The table lists density, mean nearest-neighbour distance and formation energy for 13 crystals that contain nickel, calculated with PBE in the unnamed code. The column of mean atomic mass needs no calculation, since the formula fixes it.

| crystal | structure | density (g/cm³) | mean nearest-neighbour distance (Å) | formation energy (eV/atom) | mean atomic mass (u) |
|---|---|---|---|---|---|
| Ni2AuSn | P4_2/mmc | 11.974 | 2.6691 | −0.05 | 108.3 |
| LaCdNiSi | Cmmm | 6.760 | 2.5943 | −0.50 | 84.5 |
| Ni2Pt2Si3Ge | P4mm | 9.962 | 2.3515 | −0.40 | 83.1 |
| Ni2TeSe | P-6m2 | 7.872 | 2.5697 | −0.18 | 81.0 |
| MnNiSb | I-4m2 | 7.500 | 2.5676 | −0.14 | 78.5 |
| Ni3Sn | R-3m | 8.558 | 2.5149 | 0.34 | 73.7 |
| NiPdSiGe | Pm | 7.666 | 2.3793 | −0.44 | 66.5 |
| Ni3IrSi4 | Pm | 7.742 | 2.3227 | −0.55 | 60.1 |
| NiSb2O4 | P4_2/mbc | 5.581 | 2.0045 | −1.10 | 52.3 |
| Co3Ni3P4 | Pmm2 | 6.699 | 2.1828 | −0.51 | 47.7 |
| CoNi2B3 | Cmcm | 7.236 | 1.9407 | −0.29 | 34.8 |
| AlNi2O4 | I4_1/amd | 5.073 | 1.8639 | −1.46 | 29.8 |
| NiCO3 | R-3c | 4.270 | 1.4538 | −1.13 | 23.7 |

The mean nearest-neighbour distance spans from 1.4538 Å for NiCO3 to 2.6691 Å for Ni2AuSn. Crystals whose mean nearest-neighbour distance is larger tend to have a higher mean atomic mass as well. This does not hold for MnNiSb and Ni2Pt2Si3Ge. Although MnNiSb has the larger mean nearest-neighbour distance (2.5676 Å against 2.3515 Å), its mean atomic mass of 78.5 u is lower than the 83.1 u of Ni2Pt2Si3Ge.